For 14 crystals that contain carbon, the transverse speed of sound, maximum zone-centre phonon frequency without LO shift and density were calculated with PET-OMAD-S, using UPET 0.3.1, and are given below.

<table>
<tr><th>crystal</th><th>transverse speed of sound (km/s)</th><th>max. phonon at Γ, no LO shift (cm⁻¹)</th><th>density (g/cm³)</th></tr>
<tr><td>Zr2Ti2CN3 (R3m)</td><td>4.81</td><td>639</td><td>6.422</td></tr>
<tr><td>Lu3PbC (Pm-3m)</td><td>2.27</td><td>396</td><td>11.629</td></tr>
<tr><td>Zr2HfC2N (P3m1)</td><td>4.20</td><td>643</td><td>8.999</td></tr>
<tr><td>Nb4CN2 (I4/mmm)</td><td>3.82</td><td>696</td><td>8.199</td></tr>
<tr><td>CO2 (I-42d)</td><td>6.31</td><td>1068</td><td>3.199</td></tr>
<tr><td>Ta2NbC3 (Immm)</td><td>3.47</td><td>652</td><td>12.378</td></tr>
<tr><td>Si7PbC8 (F-43m)</td><td>5.44</td><td>815</td><td>4.629</td></tr>
<tr><td>Ti2WCN2 (Imm2)</td><td>4.21</td><td>740</td><td>9.133</td></tr>
<tr><td>Ta4C3N (Pm-3m)</td><td>3.20</td><td>635</td><td>14.843</td></tr>
<tr><td>ZrSi7C8 (Pm)</td><td>5.71</td><td>884</td><td>3.606</td></tr>
<tr><td>HfTaC (R3m)</td><td>1.66</td><td>630</td><td>13.896</td></tr>
<tr><td>Nb3V2CN4 (Immm)</td><td>4.23</td><td>720</td><td>7.568</td></tr>
<tr><td>Ta2SiC (P4/mmm)</td><td>2.73</td><td>504</td><td>12.097</td></tr>
<tr><td>Si3C (P-3m1)</td><td>4.30</td><td>731</td><td>2.751</td></tr>
</table>

Where the density was higher, the transverse speed of sound was usually lower. Ta2NbC3 and Lu3PbC went against this. With a density of 12.378 g/cm³, Ta2NbC3 exceeded Lu3PbC, at 11.629 g/cm³, yet the transverse speed of sound of Ta2NbC3 was 3.47 km/s and thus higher than the 2.27 km/s of Lu3PbC. Averaged over the 4 crystals that contain tantalum, the density was 13.303 g/cm³. For the rest it was 6.614 g/cm³. No crystal in the table had a density above that of Ta4C3N, which was 14.843 g/cm³, or below that of Si3C, which was 2.751 g/cm³.